Degree of spin polarisation near the Fermi level and net spin moment per atom of crystals that contain sulfur

Below you'll find degree of spin polarisation near the Fermi level and net spin moment per atom for 9 crystals that contain sulfur. These are calculated values. I used CP2K with PBE. The structures were relaxed with PBEsol before these calculations. The mean atomic mass follows from the formula alone. The calculations don't give it.

| crystal | degree of spin polarisation (%) | net moment per atom (μB) | mean atomic mass (u) |
|---|---|---|---|
| Co3Ge2S2 (R-3m) | 34.4 | 0.110 | 55.2 |
| HfVS4 (P-4m2) | 80.8 | 0.174 | 59.6 |
| Ga2NiSe2S2 (C2) | 74.6 | 0.281 | 60.0 |
| La2MnNiS6 (Fm-3m) | 15.2 | 0.347 | 58.4 |
| NaVS2 (R-3m) | 100.0 | 0.500 | 34.5 |
| Co2SO (P3m1) | 8.2 | 0.534 | 41.5 |
| Ga2FeS4 (P-42m) | 100.0 | 0.571 | 46.2 |
| ZnCoSO (P3m1) | 78.5 | 0.743 | 43.1 |
| Cr3S4 (C2/m) | 44.3 | 1.115 | 40.6 |

Of all these crystals, Cr3S4 has the largest net spin moment per atom and Co3Ge2S2 the smallest. The values are 1.115 μB and 0.110 μB. Mean atomic mass and net spin moment per atom tend to go opposite ways. Where the mean atomic mass is higher, the net spin moment per atom is usually smaller. It doesn't hold for every pair. ZnCoSO has a mean atomic mass of 43.1 u and NaVS2 one of 34.5 u. Still, the net spin moment per atom of ZnCoSO (0.743 μB) is larger than that of NaVS2 (0.500 μB). Ga2NiSe2S2 and Co3Ge2S2 are another exception. Ga2NiSe2S2 has the higher mean atomic mass, 60.0 u against 55.2 u. Still, its net spin moment per atom is larger, 0.281 μB against 0.110 μB.